The values below are calculated with PBE in VASP 6.6.1 and cover the band gap and formation energy of 9 crystals of space group P31m that contain sulfur. Only the mean atomic mass derives from the formula itself, not from the calculations.

| crystal | band gap (eV) | mean atomic mass (u) | formation energy (eV/atom) |
|---|---|---|---|
| Cd3Hg3TeSe2S3 | 0.000 | 110 | -0.37 |
| Ge6Sn3Te3SeS5 | 0.442 | 79 | -0.21 |
| Na2SO | 1.057 | 24 | -1.02 |
| Zn3Hg3Te2Se3S | 0.000 | 110 | -0.37 |
| Zn6Te3Se2S | 0.386 | 80 | -0.56 |
| Zn6Te3SeS2 | 0.319 | 77 | -0.56 |
| Mg2Zn3CdSe3S3 | 1.321 | 58 | -0.87 |
| Mg2Zn3SnSe3S3 | 0.847 | 58 | -0.77 |
| Mg3Cd3TeS5 | 1.649 | 58 | -0.95 |

In most cases, the crystal with the larger band gap has the lower mean atomic mass. The tendency does not hold for Mg3Cd3TeS5 and Na2SO. With a band gap of 1.649 eV, Mg3Cd3TeS5 exceeds Na2SO (1.057 eV) in this respect, but its mean atomic mass of 58 u is higher than that of Na2SO, which is 24 u. Crystals that contain magnesium, 3 in number, reach a mean band gap of 1.272 eV, while the others reach 0.367 eV.